### Calculated Poisson's ratio and volume per atom of crystals that contain rhodium

The table covers 13 crystals that contain rhodium. Its columns give the Poisson's ratio and volume per atom, as calculated with PET-OMat-S in UPET.

| crystal | Poisson's ratio | volume per atom (Å³) |
|---|---|---|
| Co9Rh (Amm2) | 0.251 | 11.2 |
| CoRh (WC type) | 0.196 | 12.7 |
| CoRhRu2 (Pmm2) | 0.262 | 13.1 |
| CuRh (Cm) | 0.344 | 13.2 |
| Al4RhIr3 (Im-3m) | 0.301 | 13.7 |
| Rh7W (Fm-3m) | 0.271 | 14.2 |
| Al5RhWMo (P4/mmm) | 0.315 | 15.1 |
| HfRh3 (Cu3Au type) | 0.289 | 15.3 |
| Sc4Fe3CoRh4 (P2/m) | 0.289 | 15.4 |
| TiTaNb2Rh4 (Amm2) | 0.350 | 15.8 |
| LaYAl4Rh6 (P6/mmm) | 0.279 | 17.4 |
| ZnRhP2 (R3m) | 0.471 | 19.1 |
| RhPb (NiAs type) | 0.346 | 21.3 |

Among these crystals, the Poisson's ratio is highest for ZnRhP2 and lowest for CoRh. The values are 0.471 and 0.196. The table shows a tendency. The larger the volume per atom, the higher the Poisson's ratio, in most cases.

LaYAl4Rh6 goes against this tendency when set beside CuRh. Its volume per atom is larger (17.4 Å³ against 13.2 Å³). Its Poisson's ratio is lower (0.279 against 0.344). Averaged over the 4 crystals that contain cobalt, the Poisson's ratio is 0.249. Averaged over the others, it is 0.330.